This table holds calculated mean nearest-neighbour distance and product of resistivity and mean free path for 11 crystals with the fcc structure. The method was PBEsol, run in the unnamed plane-wave code.

```
crystal  mean nearest-neighbour distance (Å)  resistivity × mean free path (×10⁻¹⁶ Ω m²)
Tc                                     2.710                                         3.4
Pt                                     2.770                                         3.5
Ir                                     2.709                                         3.7
Sn                                     3.351                                         6.2
Cu                                     2.519                                         6.5
Ag                                     2.867                                         8.3
Lu                                     3.372                                         9.6
Ca                                     3.857                                        11.8
Na                                     3.718                                        14.0
Ba                                     4.358                                        19.9
Rb                                     4.968                                        24.9
```

Rb has the largest mean nearest-neighbour distance in the table, at 4.968 Å. Cu has the smallest, at 2.519 Å. In most pairs of crystals, the one with the larger mean nearest-neighbour distance also has the larger product of resistivity and mean free path. Check Pt and Cu for yourself. Pt has the larger mean nearest-neighbour distance (2.770 Å, against 2.519 Å for Cu), yet its product of resistivity and mean free path (3.5 ×10⁻¹⁶ Ω m²) is smaller than that of Cu (6.5 ×10⁻¹⁶ Ω m²).